In this example we consider 9 oxygen vacancies. For each of them the gap between filled and empty levels, defect formation energy and outward shift of the neighbours were calculated at the PBEsol level using the unnamed code, and the results are collected in the following table.

| crystal | crystal structure | defect | gap between filled and empty levels (eV) | defect formation energy (eV) | mean outward shift of neighbours (Å) |
|---|---|---|---|---|---|
| Sr2Ca2Sb2O | Imm2 | O vacancy, cell of 34 atoms | 0.12 | 6.168 | 0.10 |
| Al3GaO6 | Cm | O vacancy (site 6 of 6), cell of 29 atoms | 2.58 | 6.483 | -0.05 |
| MgSb2O6 | P4_2/mnm | O vacancy (site 1 of 2), cell of 35 atoms | 1.01 | 3.661 | 0.01 |
| Cu2PdO4 | I4_1/a | O vacancy (site 1 of 2), cell of 27 atoms | 0.00 | 1.926 | -0.02 |
| Zn3AlInO6 | R3m | O vacancy (site 6 of 6), cell of 32 atoms | 1.02 | 4.145 | -0.12 |
| CaCdSi2O6 | C2/c | O vacancy (site 1 of 3), cell of 39 atoms | 3.29 | 5.924 | -0.22 |
| KClO3 | R3m | O vacancy, cell of 44 atoms | 3.37 | 1.236 | -0.14 |
| SiGe2SnO8 | P1 | O vacancy (site 7 of 8), cell of 35 atoms | 3.00 | 3.397 | -0.10 |
| SrTiO3 | I4/mcm | O vacancy (6-fold site), cell of 39 atoms | 0.00 | 5.288 | 0.14 |

The table suggests an inverse connection between gap between filled and empty levels and outward shift of the neighbours. Crystals with a larger gap between filled and empty levels usually show a smaller outward shift of the neighbours. Not every crystal fits this picture. For the O vacancy in Sr2Ca2Sb2O the gap between filled and empty levels is 0.12 eV, which is larger than the 0.00 eV of the O vacancy in Cu2PdO4, but for the O vacancy in Cu2PdO4 the outward shift of the neighbours is -0.02 Å, and that of the O vacancy in Sr2Ca2Sb2O, 0.10 Å, is larger.

In what follows, the defects carry no charge. Their energies assume that atoms are exchanged with the pure elements.